# Minimum direct gaps across crystals that contain oxygen

Below are calculated minimum direct gaps for 14 crystals that contain oxygen. Method: LDA, program: GPAW 26.7.0. These runs start from structures that PBE had already relaxed. Mean atomic mass is listed for reference. It follows from the formula.

| crystal | structure | mean atomic mass (u) | minimum direct gap (eV) |
|---|---|---|---|
| TiWO5 | Pmm2 | 45 | 0.47 |
| KTaO3 | cubic perovskite | 54 | 2.65 |
| AlGa2Cu3O6 | C2/m | 38 | 1.16 |
| BeO | wurtzite | 13 | 7.32 |
| Li6TaNbO16 | C2 | 24 | 2.14 |
| La2LuScO6 | P3m1 | 59 | 3.59 |
| HfSiO4 | C2 | 45 | 4.34 |
| HfAg2WO6 | C2 | 67 | 1.27 |
| BaSrHf2O6 | P4/mmm | 68 | 3.75 |
| Ga2CdO4 | spinel | 45 | 1.51 |
| Li2TaPO6 | R-3 | 32 | 3.68 |
| Al3InO6 | Cm | 29 | 2.49 |
| YAsO4 | I4_1/amd | 38 | 3.56 |
| MgGeSn2O6 | R3 | 43 | 2.08 |

Within this table, knowing the mean atomic mass doesn't help much in guessing the minimum direct gap.